Listed below are 9 crystals of space group I-4m2 with their band gaps, calculated in VASP at the optB88-vdW level. Structural relaxation was done in advance, with LDA. The calculations do not determine the mean atomic mass, which the formula gives.

| crystal | band gap (eV) | mean atomic mass (u) |
|---|---|---|
| CaMoSe2Cl | 0.00 | 65.9 |
| CaMoS2Cl | 0.00 | 47.1 |
| CaMoTe2Cl | 0.00 | 85.3 |
| Ga3Sb2As | 0.00 | 87.9 |
| LaNbSiGeO8 | 2.59 | 38.4 |
| YNbSiGeO8 | 3.04 | 34.2 |
| LuNbSiGeO8 | 3.11 | 41.4 |
| ScNbSiGeO8 | 3.27 | 30.5 |
| NbAlSiGeO8 | 3.49 | 29.0 |

The series ScNbSiGeO8 3.27 eV, YNbSiGeO8 3.04 eV, LaNbSiGeO8 2.59 eV varies a single element down its group. Each step lowers the band gap. In most cases, a larger band gap goes with a lower mean atomic mass. LuNbSiGeO8 and LaNbSiGeO8 depart from this tendency. The band gap of LuNbSiGeO8 is larger (3.11 eV against 2.59 eV), but its mean atomic mass is higher (41.4 u against 38.4 u).